Calculated values of density of states near the Fermi level, formation energy and volume per atom for crystals that contain ruthenium

The following table collects the calculated density of states near the Fermi level, formation energy and volume per atom of 9 crystals that contain ruthenium. The calculations were carried out in VASP 6.6.1 at the AM05 level.

```
crystal      structure  DOS within 0.2 eV of the Fermi level (states/eV per atom)  formation energy (eV/atom)  volume per atom (Å³)
ThRu2Ge2        I4/mmm                                                      0.486                       −0.70                17.835
ThRu2Si2        I4/mmm                                                      0.488                       −0.97                16.838
Al4Ni3Cu2Ru       P3m1                                                      0.489                       −0.28                13.442
ThRu2Sn2        I4/mmm                                                      0.496                       −0.30                21.010
ZrRuSb            P31m                                                      0.503                       −0.59                18.548
ThRu2Pb2        I4/mmm                                                      0.527                        0.18                22.129
FeRu2Sn        Heusler                                                      0.667                        0.01                14.418
Ti3Ru4          I4/mmm                                                      1.019                       −0.23                14.128
NiRuGe          P4/nmm                                                      1.281                       −0.14                12.803
```

Of all crystals listed, ThRu2Pb2 has the highest formation energy (0.18 eV/atom) and ThRu2Si2 the lowest (−0.97 eV/atom). Crystals with a higher density of states near the Fermi level tend to have a higher formation energy as well. An exception is ZrRuSb compared with Al4Ni3Cu2Ru. Although ZrRuSb has the higher density of states near the Fermi level, 0.503 states/eV per atom against 0.489 states/eV per atom, its formation energy of −0.59 eV/atom is lower than the −0.28 eV/atom of Al4Ni3Cu2Ru. For ThRu2Si2 and Al4Ni3Cu2Ru, nearly equal values of density of states near the Fermi level (0.488 states/eV per atom, 0.489 states/eV per atom) are accompanied by clearly different values of formation energy (−0.97 eV/atom, −0.28 eV/atom). For ThRu2Si2 −0.97 eV/atom, ThRu2Ge2 −0.70 eV/atom, ThRu2Sn2 −0.30 eV/atom, ThRu2Pb2 0.18 eV/atom, in which one element moves down its group, each step brings an increase in formation energy.